## Minimum direct gap and density of crystals that contain bismuth

The values below are calculated, not measured. They give the minimum direct gap and density of 6 crystals that contain bismuth, from r2SCAN runs in the unnamed code.

```
crystal      structure  minimum direct gap (eV)  density (g/cm³)
InBiO3             R3c                    3.725             8.52
YAl2BiO6           R32                    3.210             7.13
BaLiBiTeO6       F-43m                    2.105             7.56
Bi2S3              R-3                    1.347             5.80
Mg2BiSb3O12       Cmm2                    1.157             6.49
K3Li3Bi2         P-6m2                    0.591             3.36
```

The minimum direct gap is largest for InBiO3 (3.725 eV) and smallest for K3Li3Bi2 (0.591 eV). The table shows a trend. When the density is higher, the minimum direct gap is mostly larger too. YAl2BiO6 and BaLiBiTeO6 are a counterexample. With 7.56 g/cm³ against 7.13 g/cm³, BaLiBiTeO6 has the higher density. But its minimum direct gap is smaller: 2.105 eV, against 3.210 eV for YAl2BiO6.